For 12 point defects in crystals that contain niobium, the change in volume per atom and distance to the site's neighbours were calculated with r2SCAN+D3(BJ) using VASP, and the results are collected in the following table.

| crystal | crystal structure | defect | change in volume (%) | mean distance to neighbours (Å) |
|---|---|---|---|---|
| NbTe2 | CdI2 type | 25% Bi | -0.479 | 2.99 |
| NbWTe2Se2 | P-6m2 | 12.5% Sb | -1.069 | 2.89 |
| NbWSeS3 | Cm | Te-doped, cell of 24 atoms | 1.497 | 2.75 |
| NbW3SeS7 | P3m1 | Br-doped, cell of 36 atoms | -0.066 | 2.63 |
| NbS2 | R3m | 8.33% Sb | 1.516 | 2.60 |
| Nb4Se3S5 | P3m1 | 20% Cl | -0.403 | 2.54 |
| NbMoTeSe3 | P3m1 | As-doped, cell of 24 atoms | -0.836 | 2.54 |
| NbMo3Se8 | P-6m2 | As-doped, cell of 36 atoms | -0.508 | 2.53 |
| NbWSe3S | P3m1 | V-doped, cell of 24 atoms | -0.013 | 2.50 |
| NbReW2S8 | Pmm2 | Ta-doped, cell of 24 atoms | 1.408 | 2.44 |
| NbW2MoS8 | Cm | 6.25% P | -0.397 | 2.41 |
| NbCl3O | P-42_1m | 25% N | 0.084 | 1.97 |

No clear relation between the change in volume per atom and the distance to the site's neighbours is apparent in this table.